For this exercise we took 7 films with (001) faces and calculated their ionisation energy and band gap with r2SCAN+SOC, using the unnamed plane-wave code. The results are in the table. Before these calculations, the crystal structures had been relaxed with PBE.

```
crystal       crystal structure                     film  ionisation energy (eV)  band gap (eV)
Sn(001)                 diamond         11.6 Å, H-capped                   4.809          0.455
MgTe(001)                     –  12 Å, Te at the surface                   5.094          1.052
Mg2TeSe(001)                  –  12 Å, Se at the surface                   4.849          1.420
Mg2TeS(001)                   –   12 Å, S at the surface                   4.653          1.499
TlBr(001)             rock salt                   10.2 Å                   5.728          2.618
WPbO4(001)               I4_1/a                   12.3 Å                   7.666          3.433
HfO2(001)                P2_1/c                   13.2 Å                   7.383          4.251
```

As a rule, a larger band gap went along with a higher ionisation energy in this table. The rule was a tendency, and it had exceptions. The trend breaks for Mg2TeS(001) and MgTe(001). Although the band gap of Mg2TeS(001) is larger (1.499 eV, compared with 1.052 eV for MgTe(001)), the ionisation energy of Mg2TeS(001) is lower (4.653 eV, compared with 5.094 eV). We split the table into two groups. The 3 crystals that contain tellurium had a mean ionisation energy of 4.865 eV, and the rest had a mean of 6.396 eV.